**Elastic constant C13 and elastic constant C44 of crystals that contain boron: calculated values**

In the table, calculated values of the elastic constant C13 and elastic constant C44 are given for 9 crystals that contain boron. The calculations were performed with UPET at the PET-OMat-S level. The mean atomic mass is not a result of the calculations but follows directly from the chemical formula.

| crystal | structure | C13 (GPa) | mean atomic mass (u) | C44 (GPa) |
|---|---|---|---|---|
| CoNiB2 | I-4m2 | 202.6 | 35 | 130 |
| MoB2 | P6_3/mmc | 176.6 | 39 | 213 |
| Ta2B | CdI2 type | 114.4 | 124 | 81 |
| TiB | I4_1/amd | 95.8 | 29 | 172 |
| InBO3 | R-3c | 95.5 | 35 | 62 |
| Hf4In2BO | P-3m1 | 80.3 | 121 | 60 |
| Zr4In2BO | P-3m1 | 76.5 | 78 | 51 |
| AlBAsN | P3m1 | 47.4 | 32 | 65 |
| AlB2Sb2As | P3m1 | 30.6 | 61 | 54 |

A tendency is observed for the elastic constant C44 to be higher where the elastic constant C13 is higher. A departure from this tendency is seen for Hf4In2BO and AlBAsN. Although the elastic constant C13 of Hf4In2BO (80.3 GPa) is higher than that of AlBAsN (47.4 GPa), its elastic constant C44 is lower, at 60 GPa against 65 GPa. The highest elastic constant C13 in the table is found for CoNiB2 (202.6 GPa), and the lowest for AlB2Sb2As (30.6 GPa). Although TiB and InBO3 have almost equal elastic constants C13 (95.8 GPa and 95.5 GPa), a clear difference in the elastic constant C44 is found, with 172 GPa against 62 GPa.